Calculated mean nearest-neighbour distance and layer spacing of sheets that contain selenium

The mean nearest-neighbour distance and layer spacing given here for 18 sheets that contain selenium were calculated, with MACE-MPA-0+D3(BJ) as the method and MACE as the code.

```
crystal                               form  mean nearest-neighbour distance (Å)  layer spacing (Å)
Ga4SeS3                           2 layers                                2.365             7.9897
MoSeS                             5 layers                                2.449             6.2945
WSeS                turned 180°, S over Se                                2.452             6.7916
GaSe         turned 180°, Se over a hollow                                2.456             7.9026
PtSnSe2S2                         3 layers                                2.477             5.5767
Mo4Se7S                           2 layers                                2.493             6.4706
HfPtSe3S                          2 layers                                2.503             5.8477
AlIn2Se3                          2 layers                                2.516             8.5171
LiHf2CuSe5                        2 layers                                2.559             6.3030
HfSeS                             2 layers                                2.570             5.8901
GaInSe2            turned 180°, Se over Se                                2.583             9.2243
Hf4Se5S3                          2 layers                                2.583             5.9291
In6TeSe2S3                        2 layers                                2.617             8.5359
GaInTeSe           turned 180°, Te over In                                2.637             8.4089
InBiSe3                           3 layers                                2.799             9.4047
MnBi2Te2Se2                       2 layers                                2.855            13.2757
Sb2TeSe2                          3 layers                                2.904             9.5071
Sb2Te2Se                          3 layers                                2.951             9.6334
```

At the top of the range in mean nearest-neighbour distance sits Sb2Te2Se with 2.951 Å, and at the bottom Ga4SeS3 with 2.365 Å. The mean nearest-neighbour distance and the layer spacing broadly follow each other in this table: where one is larger, the other is mostly larger. Compare HfSeS and Ga4SeS3: HfSeS has a larger mean nearest-neighbour distance, 2.570 Å against 2.365 Å, and still its layer spacing of 5.8901 Å is smaller than the 7.9897 Å of Ga4SeS3. Comparing Hf4Se5S3 with GaSe gives another case of this kind. The mean nearest-neighbour distance is larger for Hf4Se5S3, 2.583 Å against 2.456 Å for GaSe, but the layer spacing of Hf4Se5S3, at 5.9291 Å, is smaller than the 7.9026 Å found for GaSe. With 2.570 Å and 2.583 Å, HfSeS and GaInSe2 are nearly equal in mean nearest-neighbour distance, yet the layer spacing is 5.8901 Å for HfSeS and 9.2243 Å for GaInSe2.